The table below lists the ionisation energy, minimum direct gap and surface energy of 11 films with (100) faces, all calculated with PBE in VASP 6.6.1.

```
crystal          crystal structure   film  ionisation energy (eV)  minimum direct gap (eV)  surface energy (J/m²)
PdSeS(100)                  Pca2_1  5.8 Å                    5.39                      1.0                  0.210
Al4GaAs5(100)                 Imm2  6.1 Å                    5.29                      0.6                  0.732
MgCd3HgTe5(100)               Imm2  7.0 Å                    5.20                      1.2                  0.227
SrSnO3(100)                   Pnma  5.8 Å                    5.13                      1.8                  0.901
InTe(100)                   I4/mcm  8.6 Å                    5.10                      0.7                  0.104
CuAgAs2S2(100)              Pmn2_1  3.9 Å                    5.10                      0.4                  0.248
LaSbSe2O(100)               P4/nmm  8.1 Å                    5.02                      0.9                  0.350
Pb2SeS(100)                   Pmmn  4.3 Å                    4.80                      1.8                  0.172
SrCaH4(100)                 Pmn2_1  9.3 Å                    4.35                      3.3                  0.557
CaHfTeO2(100)                 I4mm  7.6 Å                    2.98                      1.2                  0.526
BaLi2Si(100)                  Pmmn  4.7 Å                    2.43                      0.5                  0.478
```

Of all entries, SrCaH4(100) has the largest minimum direct gap at 3.3 eV, and CuAgAs2S2(100) has the smallest minimum direct gap at 0.4 eV. Knowing the surface energy of a crystal in this set tells you little about its minimum direct gap.